Crystals of space group P6_3/mmc: elastic constant C12 and linear thermal expansion coefficient at 300 K

What follows is a table of 17 crystals of space group P6_3/mmc. The elastic constant C12 and linear thermal expansion coefficient at 300 K in it were calculated at the PET-OMAD-S level with UPET 0.3.1.

```
crystal	C12 (GPa)	linear thermal expansion at 300 K (×10⁻⁶/K)
Na3Sb	13.85	27.54
Li3As	17.22	24.43
Si	57.96	3.37
KHgAs	34.03	30.70
KZnP	33.77	18.12
ScOs2	191.23	6.55
ZrBeSi	58.16	6.18
Nb2BAs	99.83	6.24
BaMg2	13.98	33.14
Na3As	17.51	24.27
K3Bi	8.52	35.64
LiZn3	59.45	33.97
GaCuO2	87.87	7.17
Hf3Be	87.58	9.26
LiNbO2	128.09	12.94
K3As	11.95	40.06
ZrOs2	216.11	6.08
```

The elastic constant C12 ranges from 8.52 GPa for K3Bi up to 216.11 GPa for ZrOs2. As a rough rule, crystals with a larger linear thermal expansion coefficient at 300 K here tend to have a lower elastic constant C12, though not in every case. LiNbO2 and Si go against the trend. The linear thermal expansion coefficient at 300 K is larger for LiNbO2 (12.94 ×10⁻⁶/K versus 3.37 ×10⁻⁶/K), but the elastic constant C12 of LiNbO2 (128.09 GPa) is higher than that of Si (57.96 GPa). Another exception: LiZn3 has a larger linear thermal expansion coefficient at 300 K than Na3As (33.97 ×10⁻⁶/K against 24.27 ×10⁻⁶/K), but its elastic constant C12 is higher, 59.45 GPa compared with 17.51 GPa. The mean elastic constant C12 is 22.07 GPa for the 4 crystals that contain potassium and 80.68 GPa for all the others.